## Calculated formation energy, volume per atom and density for crystals of space group Fdd2

Calculations with r2SCAN in GPAW provide the formation energy, volume per atom and density of 10 crystals of space group Fdd2, which are given in the table below.

| crystal | formation energy (eV/atom) | volume per atom (Å³) | density (g/cm³) |
|---|---|---|---|
| Ca3P4 | −1.129 | 22.46 | 2.6 |
| Sr3P4 | −1.149 | 26.18 | 3.5 |
| Ba3P4 | −1.156 | 30.66 | 4.1 |
| TiSiGe | −0.439 | 14.90 | 5.5 |
| VSiGe | −0.229 | 13.58 | 6.2 |
| MoSiGe | −0.167 | 14.23 | 7.6 |
| TaNb2P3 | −1.089 | 15.90 | 8.0 |
| HfSiGe | −0.444 | 16.84 | 9.2 |
| TaSiGe | −0.266 | 15.47 | 10.1 |
| WSiGe | 0.079 | 14.26 | 11.0 |

In general, a higher formation energy goes together with a smaller volume per atom. Not every pair follows this pattern. For WSiGe the formation energy is 0.079 eV/atom and for VSiGe it is −0.229 eV/atom, so WSiGe has the higher formation energy, yet the volume per atom of WSiGe, 14.26 Å³, is larger than the 13.58 Å³ of VSiGe. Separating the 6 crystals that contain germanium from the others gives mean volumes per atom of 14.88 Å³ and 23.80 Å³, respectively.